SIESTA 5.4.2 was used to calculate density of states at the Fermi level, Fermi velocity and formation energy at the PBE level for 13 crystals of three elements, and the table reports the values obtained.

```
crystal,DOS at the Fermi level (states/eV per atom),mean Fermi velocity (×10⁵ m/s),formation energy (eV/atom)
CoNiRu (I4mm),1.4,3.204,0.149
CoNiMo (I4mm),1.1,3.130,0.076
ZrTiGe2 (P-6m2),0.9,3.558,-0.410
HfTiGe2 (P-6m2),0.8,4.073,-0.377
NbAlW (P-6m2),0.7,4.399,0.148
Cd2BiBr (P-6m2),0.5,5.578,-0.181
TiTaGe2 (Amm2),0.5,5.861,-0.264
CaZrSi2 (Amm2),0.5,4.161,-0.614
TiNbGe2 (Amm2),0.5,5.477,-0.318
TiAlW (P-6m2),0.5,4.909,-0.058
Cu2BiBr (P-6m2),0.3,5.661,0.123
GePb2C (R3m),0.3,7.348,1.002
GeSn2C (R3m),0.2,6.791,0.673
```

- Density of states at the Fermi level and Fermi velocity tend to move in opposite directions in this table.
- Compare CoNiRu (density of states at the Fermi level 1.4 states/eV per atom, Fermi velocity 3.204 ×10⁵ m/s) with CoNiMo (density of states at the Fermi level 1.1 states/eV per atom, Fermi velocity 3.130 ×10⁵ m/s). Here the crystal with the higher density of states at the Fermi level has the higher Fermi velocity.
- The highest density of states at the Fermi level in the table belongs to CoNiRu (1.4 states/eV per atom), the lowest to GeSn2C (0.2 states/eV per atom).